Crystals that contain silver, calculated elastic constant C44 and formation energy

The table below lists elastic constant C44 and formation energy for 10 crystals that contain silver, calculated with vdW-DF-C09 in SIESTA 5.4.2.

| crystal | structure | C44 (GPa) | formation energy (eV/atom) |
|---|---|---|---|
| Ag2PbS2 | P-3m1 | 32.5 | -0.3703 |
| CdAg2S2 | P-3m1 | 38.7 | -0.3630 |
| MgAg | CsCl type | 64.4 | -0.2509 |
| LiMg2Ag | Heusler | 48.1 | -0.1994 |
| LaAg | CsCl type | 27.2 | -0.1641 |
| CdAg | CsCl type | 67.7 | -0.0930 |
| In3AgSb2Te2 | P-4m2 | 22.4 | -0.0865 |
| ZnAg | CsCl type | 85.2 | -0.0566 |
| In4CuAg | I422 | 18.5 | 0.0158 |
| InCu2Ag | F-43m | 58.6 | 0.0883 |

Values of formation energy range from -0.3703 eV/atom for Ag2PbS2 to 0.0883 eV/atom for InCu2Ag. In this table, elastic constant C44 and formation energy show no clear relation. The 3 crystals that contain indium have a mean formation energy of 0.0059 eV/atom. The others average -0.2139 eV/atom.